Summary of minimum optical phonon frequency, mean nearest-neighbour distance and Debye temperature in crystals with the half-Heusler structure

Here we give calculated minimum optical phonon frequency, mean nearest-neighbour distance and Debye temperature for 16 crystals with the half-Heusler structure. All values come from PET-OMAD-S runs in UPET 0.3.1.

```
crystal  min. optical phonon at Γ (cm⁻¹)  mean nearest-neighbour distance (Å)  elastic Debye temperature (K)
HfNiSi                             241.7                                2.481                            395
TaRuSb                             155.6                                2.652                            279
LiInSn                             148.1                                2.892                            205
LiInSi                             242.8                                2.687                            345
MgAgBi                             115.1                                2.873                            158
LiCdBi                             111.2                                2.942                            179
ZrAlAu                             194.0                                2.708                            319
NbRhPb                             162.0                                2.690                            247
TiAlAu                             227.5                                2.618                            354
TiPtSn                             184.3                                2.664                            287
MgCuBi                             139.1                                2.742                            236
HfAlAu                             162.2                                2.694                            294
ZrPdSi                             225.0                                2.611                            354
NaSrSb                             125.2                                3.273                            171
YPdBi                              128.6                                2.870                            242
TiInAu                             171.6                                2.706                            281
```

Broadly, a higher minimum optical phonon frequency goes with a higher Debye temperature in this set. Despite a minimum optical phonon frequency of 148.1 cm⁻¹, higher than the 128.6 cm⁻¹ of YPdBi, LiInSn has a Debye temperature of 205 K, which is lower than the 242 K of YPdBi.